**Maximum gap near the Fermi level and distance to the site's neighbours of point defects in crystals that contain selenium**

The table lists maximum gap near the Fermi level and distance to the site's neighbours for 11 point defects in crystals that contain selenium, calculated with PBE in CP2K 2026.2.

| crystal | crystal structure | defect | max. gap near the Fermi level (eV) | mean distance to neighbours (Å) |
|---|---|---|---|---|
| KNaSe | Pnma | 12.5% Cd | 1.304 | 3.02 |
| PbSe | rock salt | 6.25% Ag | 0.323 | 3.00 |
| Pb2SeS | R-3m | 14.3% P, +1.5% biaxial strain in the (0001) plane | 0.350 | 2.93 |
| Cd2SeS | P3m1 | 25% Sb | 0.248 | 2.91 |
| Cd2TeSe | P-4m2 | In-doped, cell of 32 atoms | 0.212 | 2.85 |
| W3Se2S4 | – | 25% Sb, sheet | 1.573 | 2.82 |
| Cd3Te2Se | P31m | 8.33% As | 0.276 | 2.63 |
| Cd4SeS3 | Amm2 | As-doped, cell of 32 atoms | 0.305 | 2.63 |
| HfSe2 | – | Pt-doped, sheet, cell of 36 atoms | 0.678 | 2.59 |
| WSeS | – | 8.33% As, sheet | 1.656 | 2.58 |
| HfTeSe | – | 25% P, sheet | 0.232 | 2.56 |

Of the crystals listed, KNaSe with 12.5% Cd has the largest distance to the site's neighbours (3.02 Å) and HfTeSe with 25% P the smallest distance to the site's neighbours (2.56 Å). Across these crystals, the distance to the site's neighbours gives no clear indication of the maximum gap near the Fermi level.